**Minimum direct gap and volume per atom across crystals of two elements**

Below are minimum direct gap and volume per atom of 14 crystals of two elements. None of the values is measured. They were computed in VASP with r2SCAN. Unlike the other columns, the mean atomic mass is taken from the formula.

| crystal | structure | mean atomic mass (u) | minimum direct gap (eV) | volume per atom (Å³) |
|---|---|---|---|---|
| Cs3Bi | Fm-3m | 152 | 1.165 | 51.5 |
| SrBr2 | fluorite | 82 | 4.994 | 33.9 |
| SiSn | R-3m | 73 | 0.713 | 27.1 |
| YCl3 | P6_3/m | 49 | 4.495 | 24.1 |
| SiGe11 | P3m1 | 69 | 0.452 | 22.6 |
| TlF | rock salt | 112 | 2.365 | 21.5 |
| BaH2 | fluorite | 46 | 2.374 | 21.1 |
| GeO2 | P1 | 35 | 4.406 | 19.7 |
| Y2O3 | P-42_1c | 45 | 3.918 | 17.8 |
| Li3N | ReO3 type | 9 | 2.045 | 14.4 |
| Mg2C3 | C2/m | 17 | 2.640 | 10.8 |
| AlN | R3m | 20 | 4.910 | 10.4 |
| SiC | Iba2 | 20 | 2.180 | 10.1 |
| SiC2 | P3m1 | 17 | 3.206 | 8.9 |

No clear trend links the volume per atom to the minimum direct gap here. Mean minimum direct gap: 1.638 eV for the 4 crystals that contain silicon, 3.331 eV for all others.